### Lattice thermal conductivity at 300 K, birefringence and band gap in crystals of two elements

This table gives lattice thermal conductivity at 300 K, birefringence and band gap for 6 crystals of two elements, all values calculated with r2SCAN in the unnamed code.

```
crystal            lattice thermal conductivity at 300 K (W/(m K))  birefringence, extraordinary less ordinary index  band gap (eV)
AlN (NiAs type)                                              52.45                                            0.0339            5.7
AlN (wurtzite)                                              332.81                                            0.0462            4.9
MgSe (P4_2/mnm)                                              10.13                                           −0.0027            3.3
GaN (wurtzite)                                              232.13                                            0.0343            2.4
GaP (zinc blende)                                           102.86                                            0.0000            1.8
CdS (zinc blende)                                            15.42                                            0.0000            1.5
```

AlN (wurtzite) has the highest birefringence in the table, at 0.0462, and MgSe the lowest, at -0.0027. A higher lattice thermal conductivity at 300 K tends to go with a higher birefringence.

GaP departs from this: its lattice thermal conductivity at 300 K is higher than that of AlN (NiAs type) (102.86 W/(m K) against 52.45 W/(m K)), yet its birefringence is lower (0.0000 against 0.0339). For the 3 crystals that contain nitrogen, the mean birefringence is 0.0381, against -0.0009 for the others.